# Crystals that contain niobium: density, formation energy, minimum direct gap and mean nearest-neighbour distance

Using PBE in VASP, we obtain the density, formation energy, minimum direct gap and mean nearest-neighbour distance of 7 crystals that contain niobium. The table below lists the results. Calculations of this kind do not show whether all of these crystals can be made, and some of them exist only on paper.

| crystal | structure | density (g/cm³) | formation energy (eV/atom) | minimum direct gap (eV) | mean nearest-neighbour distance (Å) |
|---|---|---|---|---|---|
| YMg2NbO6 | Cc | 4.1 | −2.8852 | 3.60 | 1.97 |
| Nb2O5 | Cmmm | 4.5 | −2.6891 | 2.24 | 1.94 |
| Nb2O5 | P2/m | 4.5 | −2.6895 | 2.51 | 1.93 |
| YNbO4 | I4_1md | 5.1 | −3.0993 | 2.95 | 2.01 |
| Ba2ScNbO6 | Amm2 | 5.8 | −3.0806 | 1.86 | 2.15 |
| TaNbAg2O6 | C2/c | 6.6 | −1.9589 | 2.21 | 2.05 |
| TaNb2N3 | Cm | 10.3 | −1.1695 | 0.66 | 2.23 |

In most cases, a crystal with a higher density has a smaller minimum direct gap. The tendency does not hold for YNbO4 and Nb2O5 (Cmmm). With 5.1 g/cm³ against 4.5 g/cm³, YNbO4 has the higher density, yet its minimum direct gap is larger: 2.95 eV against 2.24 eV. The minimum direct gap ranges from 0.66 eV for TaNb2N3 to 3.60 eV for YMg2NbO6.